## Results for the distance to the site's neighbours, maximum atomic spin moment, substitution energy and change in volume per atom of point defects in crystals that contain rubidium

For 6 point defects in crystals that contain rubidium, the distance to the site's neighbours, maximum atomic spin moment, substitution energy and change in volume per atom were computed at the PBE level with VASP. The values are given in the table.

| crystal | crystal structure | defect | mean distance to neighbours (Å) | max. spin moment of an atom (μB) | substitution energy (eV) | change in volume (%) |
|---|---|---|---|---|---|---|
| CsRb3ICl3 | Pm-3m | Se-doped, cell of 32 atoms | 3.434 | 0.49 | 2.37 | -1.4 |
| Rb3BrCl2 | P-6m2 | S-doped, cell of 24 atoms | 3.441 | 0.50 | 3.10 | -0.6 |
| CsRbCl2O6 | R3m | Se-doped, cell of 30 atoms | 1.688 | 0.20 | -1.47 | 1.3 |
| Rb2TiCl6 | Fm-3m | Sb-doped, cell of 36 atoms | 2.537 | 0.20 | 4.30 | 1.9 |
| RbHfCuN2 | P-4m2 | Pd-doped, cell of 30 atoms | 2.263 | 0.28 | 0.93 | 2.0 |
| RbAlF4 | P4/mbm | Cd-doped, cell of 24 atoms | 2.179 | 0.20 | 8.45 | 8.3 |

In general, a larger maximum atomic spin moment went together with a larger distance to the site's neighbours, although not in every case. One deviation concerned Pd-doped RbHfCuN2 and Sb-doped Rb2TiCl6. Although Pd-doped RbHfCuN2 had the larger maximum atomic spin moment, with 0.28 μB against 0.20 μB, its distance to the site's neighbours (2.263 Å) was smaller than that of Sb-doped Rb2TiCl6 (2.537 Å).